This table covers 9 films with (110) faces. For each, the minimum direct gap, surface energy and mean nearest-neighbour distance were computed with r2SCAN. VASP was used.

| crystal | crystal structure | film | minimum direct gap (eV) | surface energy (J/m²) | mean nearest-neighbour distance (Å) |
|---|---|---|---|---|---|
| HgTe(110) | zinc blende | 9.2 Å | 1.0 | 0.139 | 2.7714 |
| CdZnS2(110) | I-42d | 7.9 Å | 2.5 | 0.489 | 2.3354 |
| MgTe(110) | rock salt | 12.5 Å | 1.1 | 0.527 | 2.8269 |
| ZnSnAs2(110) | I-42d | 8.3 Å | 1.0 | 0.665 | 2.4849 |
| TiO2(110) | rutile | 9.8 Å | 1.8 | 0.981 | 1.8895 |
| PaYO4(110) | I4_1/amd | 3.8 Å | 3.5 | 1.209 | 2.1511 |
| TiCoBi(110) | half-Heusler | 8.4 Å | 0.4 | 1.513 | 2.4107 |
| InN(110) | zinc blende | 14.1 Å | 0.4 | 1.527 | 2.1356 |
| SiN2(110) | Pa-3 | 6.3 Å | 1.0 | 4.630 | 1.5948 |

The mean nearest-neighbour distance and the surface energy tend to move in opposite directions. A larger mean nearest-neighbour distance is mostly found with a lower surface energy. One exception is ZnSnAs2(110) compared with CdZnS2(110): ZnSnAs2(110) has the larger mean nearest-neighbour distance of the two (2.4849 Å against 2.3354 Å), yet its surface energy is higher (0.665 J/m² against 0.489 J/m²). The surface energy ranges from 0.139 J/m² for HgTe(110) to 4.630 J/m² for SiN2(110).